In this section we look at 15 crystals that contain nitrogen, whose minimum optical phonon frequency and shear modulus were calculated with AM05 in SIESTA 5.4.2 and are given in the table below.

```
crystal           min. optical phonon at Γ (cm⁻¹)  shear modulus (GPa)
Li2GeN2 (I4/mmm)                            164.5                10.55
TiHgN2 (P3m1)                                69.5                30.57
SrMg2N2 (P4mm)                               66.9                31.89
MgSnN2 (R3m)                                118.5                51.37
MgGeN2 (R3m)                                147.1                64.49
Y3InN (Pm-3m)                               113.4                68.76
WMoN2 (P3m1)                                 91.0                74.22
ZnSiN2 (P3m1)                               165.1                94.78
YAlN2 (R-3m)                                175.8               107.57
AlN (wurtzite)                              234.8               119.06
YAlN2 (P4/mmm)                             −290.8               140.57
ScAlN2 (P4/mmm)                             227.9               179.63
WN (WC type)                                482.7               187.33
NbN (WC type)                               528.8               229.37
TaN (WC type)                               535.4               257.82
```

Of the crystals in the table, TaN has the highest shear modulus, 257.82 GPa, and Li2GeN2 the lowest, 10.55 GPa. The table suggests that the shear modulus generally follows the minimum optical phonon frequency: crystals whose minimum optical phonon frequency is higher mostly have a shear modulus that is higher too.

Li2GeN2 is one case that doesn't fit. Its minimum optical phonon frequency of 164.5 cm⁻¹ is higher than the −290.8 cm⁻¹ of YAlN2 (P4/mmm). Its shear modulus of 10.55 GPa is lower than the 140.57 GPa of YAlN2 (P4/mmm). Splitting the table into the 3 crystals that contain magnesium and those that do not, we find mean values of the shear modulus of 49.25 GPa and 125.02 GPa respectively.

As we read down the table of phonon frequencies, we should keep in mind that a negative value denotes an imaginary frequency, and that this signals an unstable structure in the form considered.